For 9 crystals of space group Pm, we calculated the density, lattice parameter b and volume per atom with PBE+D3(BJ), using GPAW, and collect the results in the following table.

| crystal | density (g/cm³) | b (Å) | volume per atom (Å³) |
|---|---|---|---|
| NbW3SeS7 | 7.33 | 3.21 | 17.9 |
| W2Mo2TeSe7 | 8.44 | 3.31 | 20.3 |
| Nb2Mo2Te3Se2S3 | 6.73 | 3.39 | 20.9 |
| SiSnTe2S2 | 5.33 | 3.55 | 24.2 |
| Al7GaTe3Se3S2 | 3.79 | 3.82 | 25.8 |
| InSb3Te3Se3 | 6.44 | 4.15 | 28.3 |
| Ga2BiSbTe6 | 7.05 | 4.11 | 29.1 |
| AlGa2In5Te3Se5 | 5.32 | 4.03 | 29.6 |
| Mg2CdHgI8 | 4.79 | 4.35 | 39.8 |

The density is highest for W2Mo2TeSe7 (8.44 g/cm³) and lowest for Al7GaTe3Se3S2 (3.79 g/cm³). In most cases, a higher density goes together with a smaller volume per atom.

Ga2BiSbTe6 is an exception to this trend: its density is higher than that of SiSnTe2S2 (7.05 g/cm³ against 5.33 g/cm³), yet its volume per atom is larger (29.1 Å³ against 24.2 Å³). Why is Ga2BiSbTe6 denser than SiSnTe2S2 when its volume per atom is larger? Its atoms are heavier on average (123.58 u against 77.69 u), and density is mean atomic mass over volume per atom. AlGa2In5Te3Se5 and Al7GaTe3Se3S2 are likewise an exception, since AlGa2In5Te3Se5 has the higher density, 5.32 g/cm³ compared with 3.79 g/cm³, but a volume per atom that is larger: 29.6 Å³ compared with 25.8 Å³. AlGa2In5Te3Se5 is denser than Al7GaTe3Se3S2 despite its larger volume per atom. The reason is the mean atomic mass, 94.89 u compared with 58.90 u, and because density is this mass divided by the volume per atom, nothing else is needed to explain it.